## Computed maximum atomic spin moment and maximum gap near the Fermi level for scandium vacancies

Calculated maximum atomic spin moment and maximum gap near the Fermi level for 14 scandium vacancies follow. Method: PBE, program: SIESTA 5.4.2. Before this step, each structure was relaxed with PBEsol.

```
crystal     crystal structure                                      defect  max. spin moment of an atom (μB)  max. gap near the Fermi level (eV)
Sc4In3N7                 R-3m  Sc vacancy (site 1 of 2), cell of 41 atoms                             0.245                                 0.9
ScGaIn2O6                  R3                Sc vacancy, cell of 39 atoms                             0.452                                 2.2
Sc2AlGaO6                  R3  Sc vacancy (site 2 of 2), cell of 39 atoms                             0.423                                 4.3
ScZnInO4                  R3m                Sc vacancy, cell of 27 atoms                             0.585                                 1.7
Sc3Zn2InO8                 Cm  Sc vacancy (site 1 of 3), cell of 27 atoms                             0.247                                 2.5
ScGaO3                    R3c                Sc vacancy, cell of 39 atoms                             0.515                                 3.4
Sc2Si2O7                 C2/m                Sc vacancy, cell of 32 atoms                             0.474                                 4.4
NaScO2                   R-3m                Sc vacancy, cell of 27 atoms                             0.359                                 4.3
Sc2O3                    Ia-3  Sc vacancy (site 1 of 2), cell of 39 atoms                             0.469                                 3.9
YScO3                    C2/m                Sc vacancy, cell of 29 atoms                             0.498                                 2.7
ScAlTeC                   R3m                Sc vacancy, cell of 27 atoms                             0.499                                 0.4
Sc3GaN4                 P-43m                Sc vacancy, cell of 31 atoms                             0.549                                 1.3
ScAl2InN4                P2/m                Sc vacancy, cell of 31 atoms                             0.126                                 2.0
Sc2GaInO6                  R3  Sc vacancy (site 1 of 2), cell of 39 atoms                             0.538                                 2.8
```

Maximum atomic spin moment is largest for the Sc vacancy in ScZnInO4, at 0.585 μB, and smallest for the Sc vacancy in ScAl2InN4, at 0.126 μB. Maximum gap near the Fermi level and maximum atomic spin moment show no clear relation in this table. Averaged over the 3 crystals that contain nitrogen, maximum atomic spin moment is 0.307 μB. Over the remaining crystals it is 0.460 μB.